# Formation energy and volume per atom of crystals that contain rubidium

For 17 crystals that contain rubidium, the formation energy and volume per atom were calculated with PBE+U, using VASP 6.6.1. The values are given in the table below.

| crystal | formation energy (eV/atom) | volume per atom (Å³) |
|---|---|---|
| Rb3V3B2O12 (P31m) | −2.46 | 16.0 |
| RbGdSiS4 (P2_1) | −1.71 | 27.0 |
| RbCrPO4 (Pna2_1) | −2.52 | 16.3 |
| Rb2MnSe2O6 (R-3m) | −1.76 | 17.4 |
| RbV3F10 (Pmma) | −3.20 | 13.7 |
| Rb2K4Fe2O5 (C2/m) | −1.49 | 21.6 |
| Rb2Fe2O3F2 (C2/m) | −2.18 | 19.4 |
| RbVAlO4 (Cm) | −2.74 | 17.7 |
| Rb4Fe3O6 (C2/m) | −1.57 | 20.4 |
| Rb2LiVO4 (Cmc2_1) | −2.38 | 17.9 |
| RbK3V2F12 (P-4m2) | −3.17 | 17.3 |
| RbKCoF5 (C2/m) | −2.70 | 16.5 |
| RbNbV3O9 (Pmn2_1) | −2.62 | 13.4 |
| RbMgVF6 (Imma) | −3.45 | 15.9 |
| RbCrSe2O6 (P6_3mc) | −1.73 | 16.9 |
| CsRb2EuBi4 (Cmcm) | −0.31 | 45.7 |
| RbKCrF6 (P6_3mc) | −2.97 | 16.8 |

As a rule, the crystals with the higher formation energy are also those with the larger volume per atom. An exception is found in Rb3V3B2O12 and RbK3V2F12: Rb3V3B2O12 has the higher formation energy of the two (−2.46 eV/atom against −3.17 eV/atom), yet its volume per atom is smaller than that of RbK3V2F12 (16.0 Å³ against 17.3 Å³). A further exception is given by RbCrPO4 and RbVAlO4. The higher formation energy is found for RbCrPO4 (−2.52 eV/atom against −2.74 eV/atom), yet its volume per atom (16.3 Å³) is smaller than that of RbVAlO4 (17.7 Å³). Of the crystals listed, CsRb2EuBi4 has the largest volume per atom, at 45.7 Å³, and RbNbV3O9 the smallest, at 13.4 Å³.